## The minimum direct gaps of crystals that contain bismuth

For this comparison I took 8 crystals that contain bismuth and calculated their minimum direct gaps with RPBE, using Quantum ESPRESSO. The structures themselves come from an earlier relaxation with PBE. The mean atomic mass is not a result of the calculations. I read it off the formula.

| crystal | structure | mean atomic mass (u) | minimum direct gap (eV) |
|---|---|---|---|
| ScAlBi2O6 | R3 | 58.6 | 3.6 |
| LuAl2BiO6 | R32 | 53.4 | 2.7 |
| CrBi2O6 | I-42m | 62.9 | 2.5 |
| TaPb2BiO6 | R-3 | 90.0 | 2.1 |
| GaInBi2O6 | P-6m2 | 69.8 | 2.0 |
| TaBiO4 | Cmmm | 75.7 | 2.0 |
| ScBiSeO2 | I4mm | 73.0 | 2.0 |
| ScBiTeO2 | I4mm | 82.7 | 1.5 |

Of all the crystals in the table, ScAlBi2O6 has the largest minimum direct gap, 3.6 eV. The smallest minimum direct gap, 1.5 eV, belongs to ScBiTeO2. Crystals with a higher mean atomic mass mostly turn out to have a smaller minimum direct gap. TaPb2BiO6 and GaInBi2O6 break the pattern. With 90.0 u, TaPb2BiO6 has the higher mean atomic mass (against 69.8 u for GaInBi2O6), while its minimum direct gap of 2.1 eV is larger than the 2.0 eV of GaInBi2O6.